## Results for crystals that contain lead: densities of states near the Fermi level

Calculations with MS2 in VASP gave the densities of states near the Fermi level of 12 crystals that contain lead, which are listed in the table. The calculations used structures relaxed beforehand with r2SCAN. No calculation was needed for the mean atomic mass, which followed from the formula.

| crystal | structure | DOS within 0.2 eV of the Fermi level (states/eV per atom) | mean atomic mass (u) |
|---|---|---|---|
| BeAg2PbS4 | I-42m | 0.229 | 70.0 |
| BaTa2PbO6 | P4/mmm | 0.341 | 80.2 |
| V3Pb | Pm-3n | 1.251 | 90.0 |
| TaPb2BiO6 | P4/mmm | 0.179 | 90.0 |
| Si5Pb3 | C222 | 0.447 | 95.3 |
| InSiPb | P6_3/mmc | 0.437 | 116.7 |
| Si3Sn2Pb3 | P3m1 | 0.452 | 117.9 |
| Ge5Pb3 | C222 | 0.469 | 123.1 |
| Ba3Al2Pb2 | Immm | 0.360 | 125.8 |
| Sn5Pb3 | C222 | 0.516 | 151.9 |
| GeSn3Pb4 | P2 | 0.189 | 157.2 |
| GeSnPb4 | P3m1 | 0.223 | 170.0 |

V3Pb had the highest density of states near the Fermi level, at 1.251 states/eV per atom, and TaPb2BiO6 the lowest, at 0.179 states/eV per atom. No clear relation between the density of states near the Fermi level and the mean atomic mass appeared in this table. The series Si5Pb3 0.447 states/eV per atom, Ge5Pb3 0.469 states/eV per atom, Sn5Pb3 0.516 states/eV per atom differed in one element only, taken down a group, and the density of states near the Fermi level grew at each step.